Density of states near the Fermi level and maximum atomic spin moment of films with (001) faces that contain iron

Here 10 films with (001) faces that contain iron appear with their density of states near the Fermi level and maximum atomic spin moment, each computed with PBE using SIESTA 5.4.2. The calculations start from structures already relaxed with PBEsol.

| crystal | crystal structure | film | DOS within 0.2 eV of the Fermi level (states/eV per atom) | max. spin moment of an atom (μB) |
|---|---|---|---|---|
| Fe2CoO3(001) | I4/mmm | 19.0 Å | 0.69 | 3.69 |
| Fe(001) | bcc | 12.5 Å | 1.11 | 3.07 |
| FeCo(001) | P2/c | 8.0 Å | 0.92 | 2.96 |
| MnFe2Ni3(001) | P2/m | 18.2 Å | 0.89 | 2.90 |
| Fe2Ni3(001) | – | 9 Å, Fe at the surface | 1.22 | 2.82 |
| MnFe2(001) | Fmmm | 17.8 Å | 1.14 | 2.34 |
| Fe2C(001) | Pnnm | 4.2 Å | 0.89 | 2.31 |
| CrFeSi2(001) | P2_1 | 13.5 Å | 0.76 | 1.89 |
| FeMoSi2(001) | P2_1 | 14.0 Å | 0.84 | 1.52 |
| FeCo3Si4(001) | – | 9 Å, Fe at the surface | 0.74 | 1.34 |

The table reveals no clear link between the density of states near the Fermi level and the maximum atomic spin moment.